Calculated minimum direct gap and volume per atom of crystals that contain silver

Here we collect 11 crystals that contain silver and their minimum direct gap and volume per atom. Every value was calculated with r2SCAN+D3(BJ), using VASP 6.6.1.

| crystal | structure | minimum direct gap (eV) | volume per atom (Å³) |
|---|---|---|---|
| Ag2O | Pn-3m | 0.26 | 17.62 |
| GaAgO2 | R-3m | 2.35 | 11.89 |
| AgC2N3 | Cmcm | 3.36 | 13.45 |
| LiAgCl2 | R-3m | 3.64 | 18.54 |
| Ag2Bi2SO3 | Imm2 | 0.62 | 18.16 |
| Ag2IBr | P6_3mc | 1.51 | 29.52 |
| NaAg2PS4 | I-42m | 2.58 | 21.81 |
| CsAg2PS4 | I-42m | 2.23 | 23.82 |
| AgCl | P6_3/mmc | 1.77 | 24.71 |
| Cs2AgBiBr6 | Fm-3m | 2.68 | 35.74 |
| KAg2PS4 | I-42m | 1.94 | 21.96 |

Cs2AgBiBr6 comes out with the largest volume per atom, at 35.74 Å³, while GaAgO2 has the smallest volume per atom, at 11.89 Å³. We see no clear connection between the volume per atom and the minimum direct gap here. The mean volume per atom is 15.89 Å³ for the 3 crystals that contain oxygen and 23.69 Å³ for all other crystals in the table.